**The band gap and ionisation energy of films that contain bismuth**

For each of 10 films that contain bismuth, the table gives the band gap and ionisation energy as calculated with HSE06 in the unnamed code. Each structure had first been relaxed with r2SCAN.

```
crystal,crystal structure,film,band gap (eV),ionisation energy (eV)
Na3Bi(110),Fm-3m,10.8 Å,0.218,3.3
Sc2BiP(11-20),P6_3/mmc,5.7 Å,0.349,4.4
InBiS2(010),P2_1/m,11.1 Å,0.903,5.4
Sr2Ca2BiSbO(100),I4mm,4.8 Å,0.956,3.2
Ga4CdBi4S(010),R3m,8.9 Å,0.987,4.6
LaNiBi(110),half-Heusler,4.7 Å,1.022,3.4
BiAsSe(110),Pnma,5.2 Å,1.521,4.6
In3BiS6(010),P2_1/m,7.7 Å,2.177,6.7
Ba2FeBiO6(110),Fm-3m,5.8 Å,2.275,6.4
MoBiF6(10-10),R-3,4.9 Å,3.161,6.3
```

There is a general tendency for a larger band gap to be accompanied by a higher ionisation energy. LaNiBi(110) is an exception: its band gap is larger than that of InBiS2(010) (1.022 eV against 0.903 eV), yet its ionisation energy is lower (3.4 eV against 5.4 eV).